## Band gaps of crystals that contain caesium

This table gathers calculated values of band gaps for 9 crystals that contain caesium. The calculations used HSE06@PBE and were run in GPAW. Before the calculations, the structures were relaxed using PBEsol. Unlike the other columns, the mean atomic mass follows from the composition.

| crystal | structure | mean atomic mass (u) | band gap (eV) |
|---|---|---|---|
| CsAlF4 | P4/mmm | 39.3 | 9.446 |
| Cs2HgS2 | Pbam | 106.1 | 3.280 |
| Cs2Pb2Br3Cl3 | Pmm2 | 102.6 | 2.358 |
| Cs2NaLaCl6 | Fm-3m | 64.0 | 6.700 |
| CsLiPb2Br6 | P4/mmm | 103.4 | 2.175 |
| CsLiTa2O6 | Fm-3m | 59.8 | 3.895 |
| Cs2Pb2H3Br3 | Pmm2 | 92.3 | 1.567 |
| CsInBrCl | P4mm | 90.8 | 3.388 |
| Cs2PdBr4 | P4/mmm | 98.8 | 2.869 |

In this set, the band gap spans 1.567 eV (Cs2Pb2H3Br3) to 9.446 eV (CsAlF4). As a general tendency, the mean atomic mass is lower in crystals whose band gap is larger. The trend does not hold for Cs2HgS2 and Cs2Pb2H3Br3. Although Cs2HgS2 has the larger band gap (3.280 eV versus 1.567 eV), its mean atomic mass of 106.1 u is higher than the 92.3 u of Cs2Pb2H3Br3. The mean band gap comes to 2.471 eV across the 5 crystals that contain bromine, and to 5.830 eV across the others.